Using PBE+U as implemented in VASP, the formation energy, net spin moment per atom and volume per atom of 12 crystals that contain europium were calculated. The results are shown below.

```
crystal,formation energy (eV/atom),net moment per atom (μB),volume per atom (Å³)
EuGa4Co (Cmcm),-0.37,1.2,18.50
Eu2Co3Ge5 (Ibam),-0.40,1.3,17.41
EuMg2InPd3 (Pmmn),-0.56,1.0,21.32
EuSi2B2 (I4/mcm),-0.04,0.0,17.58
Eu2Mn2Zn3Sb (Cmcm),-0.18,0.9,22.26
Eu2WB2 (P4_2/mnm),0.26,2.9,20.88
Eu6Ga16Os7 (Fm-3m),-0.20,1.5,18.56
EuIn4Pd (Cmcm),-0.47,0.0,25.07
EuAlIn6Pt2 (I4/mmm),-0.41,0.0,23.59
EuZnSi2 (I4_1/amd),-0.31,0.0,19.80
Eu3B2Se6 (C2/c),-1.41,1.9,26.62
Eu4Rh7Pb6 (Im-3m),-0.30,1.7,22.51
```

In this table, the formation energy and the net spin moment per atom show no clear relation to each other. For the 3 crystals in the table that contain indium, the mean net spin moment per atom comes to 0.3 μB. The remaining crystals have a mean of 1.3 μB.